# Germanium-doped crystals that contain oxygen and their change in volume per atom, substitution energy and distance to the site's neighbours

For 12 germanium-doped crystals that contain oxygen I have computed the change in volume per atom, substitution energy and distance to the site's neighbours with PET-MAD-S 1.6, using UPET. The results are collected in the table below.

| crystal | crystal structure | defect | change in volume (%) | substitution energy (eV) | mean distance to neighbours (Å) |
|---|---|---|---|---|---|
| BaBiO3 | R-3 | Ge-doped, cell of 30 atoms | -4.64 | -1.38 | 1.94 |
| RuO2 | P4_2/mnm | Ge-doped, cell of 24 atoms | -0.97 | -1.16 | 1.91 |
| InSnO4 | I-4m2 | Ge-doped, cell of 30 atoms | -2.52 | 0.15 | 1.90 |
| InAgO2 | P6_3/mmc | Ge-doped, cell of 32 atoms | -2.24 | 0.56 | 1.96 |
| Ba2In2O5 | Ima2 | Ge-doped, cell of 36 atoms | -2.03 | 0.57 | 2.06 |
| GaBiTeO6 | P312 | Ge-doped, cell of 54 atoms | 0.18 | 0.62 | 1.90 |
| Ba3SnO | Pm-3m | Ge-doped, cell of 35 atoms | -0.78 | 0.80 | 3.82 |
| MgGa2O4 | spinel | Ge-doped, cell of 28 atoms | -0.03 | 1.59 | 1.93 |
| Al2Ga2SiO8 | C2/m | Ge-doped, cell of 26 atoms | 0.13 | 2.52 | 1.78 |
| AlGaO3 | R3c | Ge-doped, cell of 40 atoms | 0.78 | 4.84 | 1.91 |
| NaAlO2 | R-3m | Ge-doped, cell of 64 atoms | 1.13 | 5.20 | 1.93 |
| Ta2O5 | Cmmm | Ge-doped, +0.8% biaxial strain in the (001) plane, cell of 42 atoms | -0.67 | 6.50 | 1.94 |

There is a tendency, though not a strict one, for the substitution energy to increase with the change in volume per atom. A counterexample: Ge-doped GaBiTeO6 (change in volume per atom 0.18 %, substitution energy 0.62 eV) and Ge-doped Ta2O5 (change in volume per atom -0.67 %, substitution energy 6.50 eV). The change in volume per atom of Ge-doped GaBiTeO6 is larger, yet its substitution energy is lower. Ge-doped RuO2 and Ge-doped InAgO2 also run against the tendency: the change in volume per atom is -0.97 % for Ge-doped RuO2 and -2.24 % for Ge-doped InAgO2, yet the substitution energy is -1.16 eV for Ge-doped RuO2 and 0.56 eV for Ge-doped InAgO2, so the substitution energy of Ge-doped RuO2 is lower. No crystal in the table exceeds Ge-doped Ta2O5 in substitution energy (6.50 eV), and none falls below Ge-doped BaBiO3 (-1.38 eV). I have separated the 3 crystals that contain aluminium from the rest. Their mean substitution energy is 4.19 eV, against 0.92 eV for the others. I treat all defects as neutral, and I give their energies for atoms exchanged with the pure elements.